Computed volume per atom and density of crystals that contain lanthanum

For 16 crystals that contain lanthanum the volume per atom and density were computed with PBEsol, using VASP 6.6.1, and the results are listed below. The mean atomic mass column comes from the chemical formula alone, not from the calculations.

```
crystal,volume per atom (Å³),mean atomic mass (u),density (g/cm³)
KLaMgH6 (P3m1),11.342,23.2,3.39
LaNbS4 (I-4m2),27.426,60.0,3.63
LaMg2NbO6 (Fm-3m),15.189,37.6,4.12
LaYP2 (P4/mmm),24.409,72.4,4.93
LaAsP2 (C2/m),20.596,68.9,5.56
La5Si3 (P6_3/mcm),28.508,97.4,5.67
KNaLa2Sn4O12 (I4/mmm),13.305,50.3,6.28
LaGa2 (I4_1/amd),23.009,92.8,6.70
La2TeO2 (I4/mmm),21.582,87.5,6.73
La2ZnSnO6 (Fm-3m),12.779,55.8,7.25
La4PdO8 (Cmmm),13.915,60.8,7.25
SrLa3Bi2 (Immm),33.706,153.7,7.57
BaLaCd10 (Pmmm),24.921,116.7,7.78
LaInAu (P-62m),24.507,150.2,10.18
LaAuPb (P6_3mc),26.268,181.0,11.44
LaCeOs4 (F-43m),18.253,173.3,15.77
```

If you compare mean atomic masses and volumes per atom, the crystals with the higher mean atomic masses mostly also have the larger volumes per atom. The trend does not hold everywhere. LaCeOs4 has a higher mean atomic mass than LaNbS4 (173.3 u vs. 60.0 u), and still its volume per atom (18.253 Å³) is smaller than that of LaNbS4 (27.426 Å³). The mean atomic mass is almost identical for LaNbS4 (60.0 u) and La4PdO8 (60.8 u), while the volume per atom is quite different: 27.426 Å³ against 13.915 Å³.